**Computed defect formation energy and maximum shift of a host atom for a set of bismuth vacancies in crystals that contain oxygen**

This table contains 9 bismuth vacancies in crystals that contain oxygen. For each, the defect formation energy and maximum shift of a host atom were calculated with r2SCAN in VASP.

| crystal | crystal structure | defect | defect formation energy (eV) | max. shift of a host atom (Å) |
|---|---|---|---|---|
| La2BiO2 | I4/mmm | Bi vacancy, cell of 24 atoms | 1.343 | 0.2 |
| ScAl2BiO6 | R3 | Bi vacancy, cell of 39 atoms | 5.389 | 0.2 |
| SrBi2O6 | P-31m | Bi vacancy, cell of 26 atoms | 8.809 | 0.9 |
| BiFeO3 | R3c | Bi vacancy, cell of 29 atoms | 5.247 | 0.3 |
| Bi2SeO2 | I4/mmm | Bi vacancy, cell of 24 atoms | 4.456 | 0.2 |
| Bi13O20 | I23 | Bi vacancy (4-fold site), cell of 32 atoms | 5.704 | 0.8 |
| CuBiSeO | P4/nmm | Bi vacancy, cell of 31 atoms | 1.085 | 0.2 |
| BiVO4 | I4_1/a | Bi vacancy, cell of 23 atoms | 7.720 | 0.7 |
| LiRuBi2O6 | R3 | Bi vacancy (site 1 of 2), cell of 29 atoms | 4.756 | 0.7 |

The defect formation energy ranges from 1.085 eV for the Bi vacancy in CuBiSeO to 8.809 eV for the Bi vacancy in SrBi2O6. As a tendency, the crystals with the larger maximum shifts of a host atom also have the higher defect formation energies. The tendency does not hold for the Bi vacancy in LiRuBi2O6 compared with the Bi vacancy in ScAl2BiO6. Although the maximum shift of a host atom of the Bi vacancy in LiRuBi2O6 is larger, at 0.7 Å against 0.2 Å, its defect formation energy of 4.756 eV is lower than the 5.389 eV of the Bi vacancy in ScAl2BiO6. The energies listed are for neutral defects, taking the pure elements as the source and sink of atoms.